Results for volume per atom and density of crystals of space group P4mm that contain sulfur

Below, 13 crystals of space group P4mm that contain sulfur are listed together with their volume per atom and density, which were obtained from PET-MAD-S 1.6 calculations in UPET 0.3.1. The values of mean atomic mass were obtained from the formula, not from the calculations.

<table>
<tr><th>crystal</th><th>volume per atom (Å³)</th><th>density (g/cm³)</th><th>mean atomic mass (u)</th></tr>
<tr><td>Li2Mg2CS</td><td>15.96</td><td>1.85</td><td>18</td></tr>
<tr><td>TiPbSO2</td><td>16.67</td><td>6.36</td><td>64</td></tr>
<tr><td>Mg2Ag2CS</td><td>17.78</td><td>4.80</td><td>51</td></tr>
<tr><td>W2SO5</td><td>18.11</td><td>5.50</td><td>60</td></tr>
<tr><td>Na2Mg2CS</td><td>18.23</td><td>2.10</td><td>23</td></tr>
<tr><td>CoSbS3</td><td>19.36</td><td>4.75</td><td>55</td></tr>
<tr><td>CaHfSb2S2</td><td>23.04</td><td>6.32</td><td>88</td></tr>
<tr><td>SrHfSb2S2</td><td>24.20</td><td>6.56</td><td>96</td></tr>
<tr><td>Zn3Pb3Se4S2</td><td>24.49</td><td>6.77</td><td>100</td></tr>
<tr><td>Mg3Pb3Se4S2</td><td>24.73</td><td>6.01</td><td>90</td></tr>
<tr><td>ZnSn2Pb3S6</td><td>25.05</td><td>6.17</td><td>93</td></tr>
<tr><td>BaHfSb2S2</td><td>25.67</td><td>6.72</td><td>104</td></tr>
<tr><td>Pb4TeSe2S</td><td>30.71</td><td>7.75</td><td>143</td></tr>
</table>

Of all entries, Pb4TeSe2S has the largest volume per atom, at 30.71 Å³, while Li2Mg2CS has the smallest, at 15.96 Å³. Where the volume per atom is larger, the mean atomic mass is mostly higher too. This tendency is not followed by Na2Mg2CS and TiPbSO2. Although Na2Mg2CS has the larger volume per atom (18.23 Å³, compared with 16.67 Å³ for TiPbSO2), its mean atomic mass of 23 u is lower than the 64 u of TiPbSO2. The volume per atom is seen to rise at every step of the series CaHfSb2S2 23.04 Å³, SrHfSb2S2 24.20 Å³, BaHfSb2S2 25.67 Å³, in which a single element is replaced by the next one down its group. The 3 crystals that contain selenium have a mean volume per atom of 26.64 Å³. For the others, the mean is 20.41 Å³.